Computed minimum direct gap, electron affinity and ionisation energy for films that contain nitrogen

Using VASP with MS2, we computed the minimum direct gap, electron affinity and ionisation energy of 10 films that contain nitrogen, and the table reports the results. Prior to these calculations, the structures were relaxed with PBEsol.

```
crystal,crystal structure,film,minimum direct gap (eV),electron affinity (eV),ionisation energy (eV)
K4SeC4S3N4(010),–,"13 Å, Se at the surface",4.482,1.575,6.056
AlBN2(11-20),P3m1,8.6 Å,2.927,2.269,5.190
Sc3AlInN5(110),I4mm,6.7 Å,1.149,2.752,3.901
AlGaPN(11-20),P3m1,6.9 Å,1.878,3.541,5.418
Al2GaP2N(11-20),P3m1,7.3 Å,1.753,4.102,5.855
Ge15Sb2N18(0001),–,"8 Å, Sb at the surface",0.839,4.439,5.279
Ge2SiN4(010),P2_1/m,7.6 Å,1.168,4.863,6.031
TaNO(100),C2/m,6.2 Å,2.580,4.942,7.478
BC2N(110),P222_1,12.8 Å,0.691,4.967,5.603
Ge3N4(0001),–,"8 Å, N at the surface",0.988,5.133,6.121
```

As a rule, though not without exceptions, the crystals with the larger electron affinities show the smaller minimum direct gaps. Compared with Sc3AlInN5(110), TaNO(100) has a larger electron affinity (4.942 eV versus 2.752 eV) but a minimum direct gap that is larger (2.580 eV versus 1.149 eV), contrary to the general tendency. With almost equal electron affinities (4.942 eV for TaNO(100), 4.967 eV for BC2N(110)), the two crystals still differ distinctly in minimum direct gap: 2.580 eV against 0.691 eV.